Calculated mean nearest-neighbour distance and density for crystals of space group Pmm2 that contain sulfur

The mean nearest-neighbour distance and density given here for 17 crystals of space group Pmm2 that contain sulfur were obtained by calculation, using PET-OMat-S as implemented in UPET 0.3.1. The column with the mean atomic mass is derived from the formula of each crystal rather than calculated.

```
crystal,mean nearest-neighbour distance (Å),density (g/cm³),mean atomic mass (u)
PdPtS2,2.3348,7.9,91.4
BePbSeS,2.3845,5.5,81.8
Sr2InPS6,2.4160,3.5,51.3
Mg3ZnSeS3,2.4385,2.8,39.2
Zn3CdTeS3,2.4490,4.6,66.5
HfTiPb2S6,2.4530,5.4,83.3
MgMnSeS,2.4739,3.3,47.6
Mg3HgSe2S2,2.5259,4.0,61.9
Sr2NbInS6,2.5379,3.6,57.5
Zn3HgTe3S,2.5506,5.9,101.4
KAlTeS,2.6001,2.8,56.4
BaNiTeS,2.6530,5.6,88.9
MgSnSeS,2.6690,4.3,63.5
CdHgTeS,2.6774,6.3,118.2
GePbSeS,2.7424,6.1,97.7
Sn2SeS,2.8513,5.4,87.1
SnPb3TeSe2S,3.0355,7.3,132.2
```

The 4 crystals that contain magnesium have a mean density of 3.6 g/cm³, and the others one of 5.4 g/cm³. The mean atomic mass and the density tend to go together in this table: a higher mean atomic mass usually comes with a higher density. Compare Zn3HgTe3S with PdPtS2. Although Zn3HgTe3S has the higher mean atomic mass (101.4 u, against 91.4 u for PdPtS2), its density of 5.9 g/cm³ is lower than the 7.9 g/cm³ of PdPtS2. Zn3HgTe3S is less dense than PdPtS2 even though its atoms are heavier. The reason is that they take up more room, with a volume per atom of 28.774 Å³ against 19.166 Å³.